The table collects calculated minimum direct gap and lattice parameter a for 6 crystals of space group I-42d that contain tellurium. The method was r2SCAN+D3(BJ)-ATM, and the unnamed program.

```
crystal  minimum direct gap (eV)  a (Å)
InCuTe2                      0.5  6.205
AgInTe2                      0.6  6.487
GaCuTe2                      0.8  6.004
AlCuTe2                      1.7  6.014
LiInTe2                      2.0  6.440
MgCdTe2                      2.2  6.473
```

Looking down the column for lattice parameter a, we find the largest value for AgInTe2 (6.487 Å) and the smallest for GaCuTe2 (6.004 Å). In this table, lattice parameter a and minimum direct gap show no clear relation to each other. The mean lattice parameter a is 6.074 Å for the 3 crystals that contain copper and 6.467 Å for the rest of the table.